For 13 sheets that contain chlorine, the table gives the minimum direct gap, electron affinity and ionisation energy as obtained from r2SCAN+rVV10 calculations carried out with VASP. The geometries entering these calculations come from an earlier relaxation with PBE+D3(BJ).

<table>
<tr><th>crystal</th><th>form</th><th>minimum direct gap (eV)</th><th>electron affinity (eV)</th><th>ionisation energy (eV)</th></tr>
<tr><td>MgCl2</td><td>single layer</td><td>6.98</td><td>1.64</td><td>8.62</td></tr>
<tr><td>Mg2BrCl3</td><td>2 layers</td><td>6.25</td><td>1.96</td><td>8.22</td></tr>
<tr><td>AlCl3</td><td>2 layers</td><td>6.07</td><td>2.17</td><td>8.20</td></tr>
<tr><td>ZnCl2</td><td>single layer</td><td>5.29</td><td>2.90</td><td>8.19</td></tr>
<tr><td>CuCl</td><td>4 layers</td><td>2.53</td><td>3.43</td><td>5.96</td></tr>
<tr><td>MgCdCl4</td><td>2 layers</td><td>4.76</td><td>3.52</td><td>8.28</td></tr>
<tr><td>HfNCl</td><td>single layer</td><td>2.59</td><td>3.82</td><td>6.42</td></tr>
<tr><td>CdCl2</td><td>parallel, Cl over Cd</td><td>4.38</td><td>3.98</td><td>8.37</td></tr>
<tr><td>ScCl3</td><td>4 layers</td><td>4.29</td><td>4.25</td><td>8.44</td></tr>
<tr><td>LiGaCl4</td><td>2 layers</td><td>3.80</td><td>4.41</td><td>8.12</td></tr>
<tr><td>LiBiCl4</td><td>single layer</td><td>3.58</td><td>4.46</td><td>7.76</td></tr>
<tr><td>ZrHfN2Cl2</td><td>2 layers</td><td>2.60</td><td>4.56</td><td>6.84</td></tr>
<tr><td>InClO</td><td>2 layers</td><td>3.31</td><td>4.95</td><td>8.01</td></tr>
</table>

There is a general tendency in the table for the minimum direct gap to be larger when the ionisation energy is higher. ScCl3 and AlCl3 show that the rule can fail. The ionisation energy is higher for ScCl3 (8.44 eV) than for AlCl3 (8.20 eV), whereas the minimum direct gap is smaller for ScCl3 (4.29 eV) than for AlCl3 (6.07 eV). In ionisation energy, AlCl3 and LiGaCl4 hardly differ (8.20 eV against 8.12 eV). In minimum direct gap, however, they are well apart, at 6.07 eV and 3.80 eV.